## Sheets that contain gallium: computed band gap and interlayer binding energy

The table below covers 8 sheets that contain gallium. Its columns give the band gap and interlayer binding energy. None of these values was measured. They come from PBE+D3(BJ) calculations in Quantum ESPRESSO.

```json
[
  {"crystal": "GaInO2", "form": "turned 180°, O over In", "band gap (eV)": 0.00, "binding energy of the two layers (J/m²)": 0.56},
  {"crystal": "GaInTeSe", "form": "parallel, Se over a hollow", "band gap (eV)": 1.04, "binding energy of the two layers (J/m²)": 0.31},
  {"crystal": "GaTe", "form": "parallel, Te over Ga", "band gap (eV)": 0.85, "binding energy of the two layers (J/m²)": 0.31},
  {"crystal": "GaInSe2", "form": "turned 180°, Se over Ga", "band gap (eV)": 1.03, "binding energy of the two layers (J/m²)": 0.30},
  {"crystal": "GaInS2", "form": "turned 180°, S over In", "band gap (eV)": 1.43, "binding energy of the two layers (J/m²)": 0.28},
  {"crystal": "GaSe", "form": "turned 180°, Se over Se", "band gap (eV)": 1.65, "binding energy of the two layers (J/m²)": 0.20},
  {"crystal": "Ga2SeS", "form": "turned 180°, S over Se", "band gap (eV)": 1.81, "binding energy of the two layers (J/m²)": 0.20},
  {"crystal": "GaInSeS", "form": "parallel, Se over S", "band gap (eV)": 1.18, "binding energy of the two layers (J/m²)": 0.20}
]
```

Crystals with a higher interlayer binding energy tend to have a smaller band gap. The tendency does not always hold. For GaInTeSe the interlayer binding energy is 0.31 J/m², for GaInSe2 it is 0.30 J/m². The band gap of GaInTeSe is 1.04 eV, which is larger than the 1.03 eV of GaInSe2.